Calculated values of the elastic constant C33, elastic constant C13 and minimum optical phonon frequency are reported here for 14 crystals that contain silver. All calculations used PET-MAD-S 1.6 as implemented in UPET.

| crystal | C33 (GPa) | C13 (GPa) | min. optical phonon at Γ (cm⁻¹) |
|---|---|---|---|
| LiAgH2 (R-3m) | 87 | 32 | -232 |
| Cs2AgAsCl6 (P4/mmm) | 36 | 13 | -149 |
| CuAgSi (P6_3/mmc) | 110 | 91 | -112 |
| V4Ag5 (I4/mmm) | 165 | 96 | -29 |
| CdAg2SiSe4 (I-4) | 58 | 45 | 19 |
| Li2AgSbO4 (P-6m2) | 61 | 35 | 20 |
| Ga3AgAs2Te2 (P-4m2) | 83 | 40 | 33 |
| Li4AgBr5 (R-3m) | 57 | 20 | 38 |
| Th2Ag (I4/mcm) | 123 | 47 | 57 |
| AgPdSnSb (P3m1) | 119 | 53 | 58 |
| NaAgBrF (R3m) | 45 | 28 | 59 |
| CuAgRhIr (P3m1) | 282 | 94 | 60 |
| Li2AgHF2 (P-3m1) | 146 | 25 | 75 |
| NaAgF2 (R-3m) | 112 | 52 | 82 |

The elastic constant C33 ranges from 36 GPa for Cs2AgAsCl6 to 282 GPa for CuAgRhIr. A higher elastic constant C13 is, for the most part, accompanied by a higher elastic constant C33. CdAg2SiSe4 and Li2AgHF2 run against this tendency. The elastic constant C13 of CdAg2SiSe4 is higher (45 GPa against 25 GPa), yet its elastic constant C33 is lower (58 GPa against 146 GPa). The phonon frequencies are tabulated with imaginary values shown as negative numbers. Any negative entry therefore signals that the structure, as given, is not stable.